**Computed mean nearest-neighbour distance and surface energy across films with (010) faces that contain nickel**

For 12 films with (010) faces that contain nickel, we calculated mean nearest-neighbour distance and surface energy with PET-OMAD-S, using UPET. The results are given in the following table.

\begin{tabular}{lrrrr}
\hline
crystal & crystal structure & film & mean nearest-neighbour distance (Å) & surface energy (J/m²) \\
\hline
ZrNiSi2(010) & Pmn2\_1 & 11.3 Å & 2.450 & 2.169 \\
HfNi(010) & Cmcm & 9.7 Å & 2.583 & 1.612 \\
ZrNi(010) & Cmcm & 9.9 Å & 2.586 & 1.433 \\
NiPtSi2(010) & Pmc2\_1 & 17.6 Å & 2.318 & 2.211 \\
NiSi(010) & Pmmn & 8.2 Å & 2.306 & 1.869 \\
FeNiB2(010) & Pmc2\_1 & 7.8 Å & 1.915 & 2.871 \\
YNi(010) & Pnma & 6.1 Å & 2.581 & 1.315 \\
CoNiSi2(010) & Pmc2\_1 & 11.6 Å & 2.236 & 3.293 \\
NiPdSi2(010) & Pmn2\_1 & 10.7 Å & 2.331 & 1.776 \\
NiGe(010) & Pnma & 3.5 Å & 2.322 & 1.489 \\
CoNiGe2(010) & Pmc2\_1 & 17.6 Å & 2.309 & 2.117 \\
Ni3Pd2PtSi3(010) & Amm2 & 10.6 Å & 2.330 & 1.956 \\
\hline
\end{tabular}

The surface energy and the mean nearest-neighbour distance tend to move in opposite directions: a higher surface energy usually comes with a smaller mean nearest-neighbour distance. An exception is found in ZrNiSi2(010) and NiSi(010). The surface energy is 2.169 J/m² for ZrNiSi2(010) and 1.869 J/m² for NiSi(010), so ZrNiSi2(010) has the higher surface energy, while its mean nearest-neighbour distance, 2.450 Å, is larger than that of NiSi(010), 2.306 Å. The comparison of NiPdSi2(010) with NiGe(010) also runs against the tendency. Although the surface energy of NiPdSi2(010) is higher (1.776 J/m² against 1.489 J/m²), its mean nearest-neighbour distance of 2.331 Å is larger than the 2.322 Å found for NiGe(010). The surface energy ranges from 1.315 J/m² for YNi(010) to 3.293 J/m² for CoNiSi2(010).